## Films with (10-10) faces that contain sulfur: mean nearest-neighbour distance, surface energy, minimum direct gap and electron affinity

Calculated quantities: mean nearest-neighbour distance, surface energy, minimum direct gap and electron affinity. Set: 9 films with (10-10) faces that contain sulfur. Method: PBEsol. Program: Quantum ESPRESSO.

| crystal | crystal structure | film | mean nearest-neighbour distance (Å) | surface energy (J/m²) | minimum direct gap (eV) | electron affinity (eV) |
|---|---|---|---|---|---|---|
| Zr2HfS6(10-10) | P-3m1 | 8.1 Å | 2.44 | 0.3 | 0.840 | 5.518 |
| HgS(10-10) | P6_3mc | 7.2 Å | 2.39 | 0.3 | 0.353 | 4.696 |
| CdS(10-10) | wurtzite | 7.2 Å | 2.45 | 0.4 | 1.563 | 4.365 |
| Sn3Se2S(10-10) | P-3m1 | 10.8 Å | 2.76 | 0.4 | 0.214 | 4.329 |
| Zn2SeS(10-10) | P6_3mc | 13.4 Å | 2.31 | 0.5 | 1.529 | 3.988 |
| CdPbS2(10-10) | R-3m | 3.5 Å | 2.51 | 0.5 | 0.891 | 3.762 |
| Pb4SeS3(10-10) | R-3m | 3.6 Å | 2.66 | 0.5 | 0.757 | 3.742 |
| ZnS(10-10) | wurtzite | 9.8 Å | 2.26 | 0.5 | 2.276 | 3.681 |
| NaS(10-10) | P-62m | 17.6 Å | 2.47 | 0.5 | 1.119 | 3.452 |

In general, where the electron affinity is larger, the surface energy is lower. The largest electron affinity in the table belongs to Zr2HfS6(10-10) (5.518 eV), the smallest to NaS(10-10) (3.452 eV).